# Effective hole mass, volume per atom and effective electron mass: results for crystals that contain zinc

Here are the calculated effective hole mass, volume per atom and effective electron mass of 10 crystals that contain zinc. Method: r2SCAN+D3(BJ)-ATM, run in the unnamed code.

| crystal | hole mass (mₑ) | volume per atom (Å³) | electron mass (mₑ) |
|---|---|---|---|
| Zn3Al3Sb2AsSe3 (Cm) | 0.267 | 24.717 | 0.14 |
| Zn4TeSe3 (P3m1) | 0.313 | 23.888 | 0.13 |
| ZnAg2SnS4 (Pmn2_1) | 0.436 | 22.661 | 0.16 |
| Zn3Ga3SbAs2S3 (Cm) | 0.185 | 22.011 | 0.15 |
| MgZn4S5 (Imm2) | 0.459 | 19.935 | 0.21 |
| MgZn2Cd3O6 (P31m) | 0.553 | 13.826 | 0.17 |
| MgZn3Cd2O6 (P31m) | 0.602 | 13.072 | 0.20 |
| ZnO (wurtzite) | 0.569 | 11.731 | 0.19 |
| HfZn2SiO6 (R3) | 3.008 | 9.899 | 0.38 |
| Zn2SiSnO6 (R3) | 2.436 | 9.739 | 0.28 |

Where the volume per atom is larger, the effective hole mass is usually smaller. Compare Zn4TeSe3 and Zn3Ga3SbAs2S3. Zn4TeSe3 has a larger volume per atom (23.888 Å³, against 22.011 Å³ for Zn3Ga3SbAs2S3), but a larger effective hole mass (0.313 mₑ, against 0.185 mₑ). Of the crystals, 5 contain oxygen. Their mean volume per atom is 11.653 Å³, against 22.642 Å³ for the others.